In this exercise we look at 12 films with (001) faces. For each one, the work function and density of states near the Fermi level were calculated with PBEsol, using VASP. A relaxation with PBE provided the crystal structures for these calculations.

| crystal | crystal structure | film | work function (eV) | DOS within 0.2 eV of the Fermi level (states/eV per atom) |
|---|---|---|---|---|
| TiN(001) | rock salt | 10.6 Å | 2.995 | 0.44 |
| NiPdGe(001) | P4/nmm | 12.6 Å | 4.469 | 0.20 |
| NiBi2(001) | C2/m | 5.5 Å | 4.081 | 0.51 |
| LaSe(001) | rock salt | 15.3 Å | 2.623 | 0.55 |
| ScSb(001) | rock salt | 11.8 Å | 4.389 | 0.19 |
| WGe(001) | P2_13 | 12.5 Å | 4.446 | 0.59 |
| HfN(001) | rock salt | 4.5 Å | 2.840 | 0.47 |
| Fe(001) | bcc | 8.5 Å | 3.996 | 1.17 |
| Zr2TiC3(001) | Immm | 14.6 Å | 3.276 | 0.28 |
| NiSi(001) | – | 8 Å, Si at the surface | 4.574 | 0.50 |
| ScP(001) | rock salt | 10.6 Å | 4.423 | 0.14 |
| Ti(001) | – | 12 Å, Ti at the surface | 4.109 | 2.14 |

The work function and the density of states near the Fermi level do not seem to follow each other here in any clear way. Look at NiBi2(001) next to Ti(001): a work function of 4.081 eV against 4.109 eV is hardly a difference, but a density of states near the Fermi level of 0.51 states/eV per atom against 2.14 states/eV per atom clearly is.